Computed values of Sommerfeld coefficient, maximum lasting d-shell moment and quasiparticle mass enhancement for crystals that contain gallium

The table lists the Sommerfeld coefficient, maximum lasting d-shell moment and quasiparticle mass enhancement of 13 crystals that contain gallium, as calculated with PBEsol+DMFT in w2dynamics. The calculations were performed on structures previously relaxed at the r2SCAN level. The calculations assume a paramagnet at 600 K.

| crystal | structure | Sommerfeld coefficient γ (mJ/(K²·mol of atoms)) | max. lasting moment of a d shell (μB) | mass enhancement |
|---|---|---|---|---|
| TiGa5Fe2 | I4/mmm | 15.362 | 1.74 | 4.11 |
| VMn2Ga | Heusler | 11.414 | 1.68 | 3.26 |
| V3GaCo4 | I4/mmm | 10.231 | 0.68 | 2.04 |
| Cr4GaIn | P4/nmm | 5.905 | 0.95 | 1.78 |
| MgCr4Ga | P4/nmm | 5.473 | 1.20 | 1.86 |
| ZnCr4Ga | P4/nmm | 4.311 | 0.78 | 1.61 |
| Mg2Ti3GaO8 | R-3m | 3.272 | 0.52 | 2.04 |
| Ga2Co3Sn2 | Immm | 3.144 | 0.29 | 1.53 |
| AlGa2Co2 | P-3m1 | 3.119 | 0.20 | 1.40 |
| V2Ga | I4/mmm | 2.818 | 0.31 | 1.35 |
| VGa | Cmcm | 1.864 | 0.28 | 1.37 |
| AlGaNi2 | Heusler | 1.036 | 0.04 | 1.17 |
| Sc3Al3Ga2Ni | P-62m | 0.752 | 0.00 | 1.02 |

The Sommerfeld coefficient is mostly larger where the maximum lasting d-shell moment is larger. An exception is formed by MgCr4Ga and V3GaCo4: the maximum lasting d-shell moment of MgCr4Ga (1.20 μB) is larger than that of V3GaCo4 (0.68 μB), yet its Sommerfeld coefficient (5.473 mJ/(K²·mol of atoms)) is smaller than that of V3GaCo4 (10.231 mJ/(K²·mol of atoms)). When the 3 crystals that contain aluminium are taken separately, their mean maximum lasting d-shell moment is 0.08 μB, against 0.84 μB for all others. Among the crystals listed, TiGa5Fe2 has the largest maximum lasting d-shell moment, at 1.74 μB, and Sc3Al3Ga2Ni the smallest, at 0.00 μB.